### Summary of density, formation energy, mean nearest-neighbour distance and band gap for crystals of space group Fm-3m

Below are 17 crystals of space group Fm-3m. Their density, formation energy, mean nearest-neighbour distance and band gap were calculated using PBEsol as implemented in SIESTA 5.4.2.

```
crystal     density (g/cm³)  formation energy (eV/atom)  mean nearest-neighbour distance (Å)  band gap (eV)
Ba2TaRuO6             8.273                      -2.728                                 2.17           0.00
Sr2TaAlO6             6.743                      -3.286                                 2.09           3.58
Li3Pb                 5.169                      -0.351                                 2.88           0.00
ScPb2AsS6             5.359                      -0.482                                 2.60           0.00
Na2PdF6               3.762                      -2.085                                 2.10           1.91
Cs2CuAsBr6            4.889                      -1.229                                 2.86           0.21
Pd3Sn                11.476                      -0.470                                 2.74           0.00
Rb2TiCl6              3.109                      -2.185                                 2.58           2.02
Ba2ZrTaO6             7.590                      -3.422                                 2.21           0.00
Ba2TaAlO6             7.631                      -3.257                                 2.14           3.55
CsTlF3                6.179                      -2.440                                 2.46           1.65
Ba2YSbO6              6.449                      -2.901                                 2.23           3.52
Cs2CuAsCl6            3.989                      -1.372                                 2.71           0.54
LaLuAl2O6             7.456                      -3.464                                 2.02           3.19
TaAlPb2O6             9.896                      -2.376                                 2.11           2.62
Ba2TiNbO6             6.473                      -3.238                                 2.18           0.00
Sr2ZnReO6             7.016                      -2.392                                 2.10           0.00
```

The formation energy generally follows the mean nearest-neighbour distance: where one is larger, the other is usually higher. One exception is Ba2YSbO6, whose mean nearest-neighbour distance of 2.23 Å is larger than the 2.10 Å of Na2PdF6, whilst its formation energy, -2.901 eV/atom, is lower than -2.085 eV/atom.

A second case of this kind involves Ba2ZrTaO6 and Sr2ZnReO6: with a mean nearest-neighbour distance of 2.21 Å against 2.10 Å, Ba2ZrTaO6 has the larger mean nearest-neighbour distance of the two, but a formation energy of -3.422 eV/atom, which is lower than the -2.392 eV/atom found for Sr2ZnReO6. Although their mean nearest-neighbour distances are close, at 2.60 Å for ScPb2AsS6 and 2.58 Å for Rb2TiCl6, the formation energies differ clearly: -0.482 eV/atom against -2.185 eV/atom. The 9 crystals that contain oxygen have a mean formation energy of -3.007 eV/atom, against -1.327 eV/atom for the rest. The highest formation energy belongs to Li3Pb (-0.351 eV/atom), the lowest formation energy to LaLuAl2O6 (-3.464 eV/atom).